### Table of densities of states near the Fermi level, crystals of space group P3m1 that contain iridium

The table below lists densities of states near the Fermi level for 6 crystals of space group P3m1 that contain iridium, calculated with LDA in FLEUR. The input structures are PBEsol-relaxed. The average atomic mass column is taken from the chemical formula, not computed.

```
crystal	mean atomic mass (u)	DOS within 0.2 eV of the Fermi level (states/eV per atom)
Al6CoIr3	80	0.57
Al2CuIr	77	0.40
CuAgIrRu	116	0.76
TiAgIrRu	112	1.31
Al3CuIrMo3	78	0.55
AgIrRuMo	124	0.76
```

Density of states near the Fermi level tends to follow mean atomic mass: the entries with a higher mean atomic mass mostly show a higher density of states near the Fermi level. Compare AgIrRuMo with TiAgIrRu: mean atomic mass 124 u against 112 u, so AgIrRuMo has the higher mean atomic mass. Its density of states near the Fermi level, 0.76 states/eV per atom, is still lower than the 1.31 states/eV per atom of TiAgIrRu. The highest density of states near the Fermi level in the table belongs to TiAgIrRu (1.31 states/eV per atom), the lowest to Al2CuIr (0.40 states/eV per atom). Mean density of states near the Fermi level: 0.94 states/eV per atom for the 3 crystals that contain ruthenium, 0.51 states/eV per atom for the remaining ones.